**Point defects in crystals that contain sulfur: maximum gap near the Fermi level and change in volume per atom**

This table lists the maximum gap near the Fermi level and change in volume per atom of 10 point defects in crystals that contain sulfur, as calculated with PBE+D3 in CP2K.

```
crystal      crystal structure                                                                defect  max. gap near the Fermi level (eV)  change in volume (%)
K2SnAs2S6                  P-3                                                              16.7% Cl                                0.87                  5.59
CuBS2                    I-42d                                            Ge-doped, cell of 32 atoms                                0.85                  5.03
Sb2S3                     R-3m  Cl-doped, −0.5% biaxial strain in the (0001) plane, cell of 35 atoms                                0.40                  1.42
Sb2Te2S                     P1                                            Bi-doped, cell of 30 atoms                                0.30                  1.15
Cu3AsS4                 Pmn2_1                                            Se-doped, cell of 32 atoms                                1.01                  1.06
Sn2SeS3                   C2/m                                                              8.33% As                                0.25                  0.71
ZnS                zinc blende                                                               6.25% P                                1.97                  0.19
Bi2Sb2Se3S3                 Pm                                                               8.33% P                                0.96                 -0.80
GaInS2                     R3m                                            Zn-doped, cell of 28 atoms                                0.66                 -1.03
HgS                     P3_221                                            In-doped, cell of 24 atoms                                0.41                 -2.58
```

Across the table, knowing the change in volume per atom of a crystal says little about its maximum gap near the Fermi level. The largest change in volume per atom in the table belongs to K2SnAs2S6 with 16.7% Cl (5.59 %), the smallest to In-doped HgS (-2.58 %).